Maximum gap near the Fermi level and change in volume per atom of tellurium-doped crystals

We report here the maximum gap near the Fermi level and change in volume per atom of 10 tellurium-doped crystals, each calculated with PBEsol in the unnamed code.

| crystal | crystal structure | defect | max. gap near the Fermi level (eV) | change in volume (%) |
|---|---|---|---|---|
| Cs3Rb3IBr2Cl3 | Cmm2 | Te-doped, cell of 36 atoms | 2.9 | 1.01 |
| GeS2 | I-42d | Te-doped, cell of 48 atoms | 1.8 | 1.62 |
| SnO2 | Pa-3 | Te-doped, cell of 24 atoms | 1.6 | 2.23 |
| Ga3InP4 | Amm2 | Te-doped, cell of 32 atoms | 1.0 | 3.08 |
| Zn5HgSeS5 | P3m1 | Te-doped, cell of 48 atoms | 0.9 | 1.69 |
| SrTiO3 | I4/mcm | Te-doped, cell of 40 atoms | 0.9 | 3.05 |
| Ga4As3P | Amm2 | Te-doped, −1.5% biaxial strain in the (001) plane, cell of 32 atoms | 0.7 | 1.58 |
| Mg2C | antifluorite | Te-doped, cell of 48 atoms | 0.5 | 4.19 |
| CuAgBr2 | P-4m2 | Te-doped, cell of 32 atoms | 0.4 | 0.85 |
| GaAs | Cmc2_1 | Te-doped, +1% biaxial strain in the (10-10) plane, cell of 32 atoms | 0.3 | 1.10 |

Te-doped Mg2C shows the largest change in volume per atom in the set, 4.19 %, and Te-doped CuAgBr2 the smallest, 0.85 %. The change in volume per atom and the maximum gap near the Fermi level do not appear to be related in any systematic way here.